# Computed maximum zone-centre phonon frequency without LO shift, effective electron mass and lattice parameter a for a set of crystals of space group I4/mcm that contain oxygen

We report the maximum zone-centre phonon frequency without LO shift, effective electron mass and lattice parameter a of 7 crystals of space group I4/mcm that contain oxygen, calculated at the PBE level with the unnamed code.

\begin{tabular}{lrrr}
\hline
crystal & max. phonon at Γ, no LO shift (cm⁻¹) & electron mass (mₑ) & a (Å) \\
\hline
ScAlO3 & 885.41 & 1.263 & 5.1715 \\
SrTiO3 & 791.42 & 0.618 & 5.5552 \\
LuScO3 & 815.69 & 0.355 & 5.6046 \\
LaScO3 & 715.54 & 0.897 & 5.7306 \\
SrHfO3 & 794.07 & 0.646 & 5.7886 \\
SrZrO3 & 775.45 & 0.695 & 5.8095 \\
KBa4P3O & 374.82 & 0.781 & 8.2618 \\
\hline
\end{tabular}

Values of the effective electron mass range from 0.355 mₑ for LuScO3 to 1.263 mₑ for ScAlO3. The data provide no clear evidence of a correlation between the effective electron mass and the maximum zone-centre phonon frequency without LO shift. Along the series SrTiO3 0.618 mₑ, SrZrO3 0.695 mₑ, SrHfO3 0.646 mₑ, in which a single element is replaced by the one below it in its group, the effective electron mass does not change monotonically.